**The mean nearest-neighbour distance and longitudinal speed of sound of crystals that contain oxygen**

Here we compare 13 crystals that contain oxygen by their mean nearest-neighbour distance and longitudinal speed of sound. The values are not measured but calculated, with SevenNet-0+D3(BJ) in SevenNet 0.13.0.

```
crystal        structure  mean nearest-neighbour distance (Å)  longitudinal speed of sound (km/s)
MgTiO3               R3c                                 1.90                                8.16
YAlO3               Imma                                 1.96                                7.63
HfSi2SnO8          I-4m2                                 1.72                                7.42
Zr2HfSiO8           Immm                                 1.92                                7.14
ZrSiN2O               Cc                                 1.74                                7.00
SiCO4             C222_1                                 1.43                                6.79
Hf2SiSnO8           Imm2                                 1.92                                6.57
Hf4SiGeSn2O16       Pmmm                                 1.95                                6.55
TaNbGa2O8             P2                                 1.94                                6.44
LuTaO4              P2_1                                 2.04                                5.39
Mg2ZnCd2HgO6          Cm                                 2.04                                4.74
SrHfTaNbO8            Cm                                 1.98                                4.15
RbKSn2O3            R-3m                                 2.33                                3.19
```

By and large, the mean nearest-neighbour distance falls as the longitudinal speed of sound rises in this table, so that a higher longitudinal speed of sound usually means a smaller mean nearest-neighbour distance. The tendency has exceptions. One is YAlO3, which has a higher longitudinal speed of sound than SiCO4 (7.63 km/s against 6.79 km/s) but a mean nearest-neighbour distance of 1.96 Å, larger than the 1.43 Å of SiCO4.